For 9 crystals that contain strontium, the elastic constant C12, mean nearest-neighbour distance and minimum optical phonon frequency were calculated with rigid-ion Morse in LAMMPS 22 Jul 2025 and are given in the table.

| crystal | C12 (GPa) | mean nearest-neighbour distance (Å) | min. optical phonon at Γ (cm⁻¹) |
|---|---|---|---|
| Sr2TiGeO6 (Fm-3m) | 141.01 | 2.0817 | 149.19 |
| Sr3Ti2SnO9 (P4/mmm) | 109.05 | 2.1289 | 95.87 |
| BaSr2Ti3O9 (P-3m1) | 104.81 | 2.1335 | 122.56 |
| SrSnO3 (cubic perovskite) | 88.61 | 2.2025 | 114.28 |
| Sr2ZrSnO6 (P4mm) | 78.61 | 2.2140 | 81.06 |
| BaSrZr2O6 (Fm-3m) | 77.61 | 2.2620 | -67.96 |
| Sr3Zr2SnO9 (P4/mmm) | 76.13 | 2.2254 | 70.55 |
| SrCa3O4 (R-3m) | 60.34 | 2.4175 | 113.16 |
| Sr6SnO8 (Fm-3m) | 36.25 | 2.3224 | 77.52 |

The elastic constant C12 tends to fall as the mean nearest-neighbour distance rises across the table. An exception appears when BaSrZr2O6 is compared with Sr3Zr2SnO9. With a mean nearest-neighbour distance of 2.2620 Å against 2.2254 Å, BaSrZr2O6 has the larger mean nearest-neighbour distance, while its elastic constant C12 (77.61 GPa) is higher than that of Sr3Zr2SnO9 (76.13 GPa). The values of elastic constant C12 span from 141.01 GPa for Sr2TiGeO6 down to 36.25 GPa for Sr6SnO8.

Imaginary phonon frequencies appear as negative entries in the table. A negative entry therefore marks the structure as unstable in this form.